Bulk modulus, Debye temperature and minimum optical phonon frequency of crystals of three elements, calculated

The table gives bulk modulus, Debye temperature and minimum optical phonon frequency of 10 crystals of three elements. These are calculated values, obtained with SevenNet-l3i5 in SevenNet.

| crystal | structure | bulk modulus (GPa) | elastic Debye temperature (K) | min. optical phonon at Γ (cm⁻¹) |
|---|---|---|---|---|
| Cs4KF5 | C2/m | 19.6 | 181 | 40.33 |
| Zn3Te2S | I-4m2 | 52.2 | 232 | 50.89 |
| MnCrAs2 | P-3m1 | 100.5 | 362 | 118.03 |
| W2Si3Ge | Pm | 219.6 | 421 | 65.72 |
| VCoSi | half-Heusler | 221.9 | 382 | 255.49 |
| Zr7NbN8 | C2/m | 251.1 | 580 | 77.37 |
| WSiC2 | Pm | 257.3 | 377 | 44.13 |
| TiMoN2 | Pmm2 | 259.7 | 595 | 109.83 |
| FeCoB2 | Amm2 | 278.0 | 611 | 204.93 |
| ZrVN2 | P-3m1 | 304.2 | 593 | 132.83 |

The Debye temperature ranges from 181 K for Cs4KF5 to 611 K for FeCoB2. In most cases, a higher Debye temperature goes with a higher bulk modulus. The trend fails for W2Si3Ge and WSiC2. Of the two, W2Si3Ge has the higher Debye temperature, at 421 K against 377 K. Yet its bulk modulus of 219.6 GPa is lower than the 257.3 GPa of WSiC2. Mean Debye temperature: 589 K for the 3 crystals that contain nitrogen, 367 K for the rest.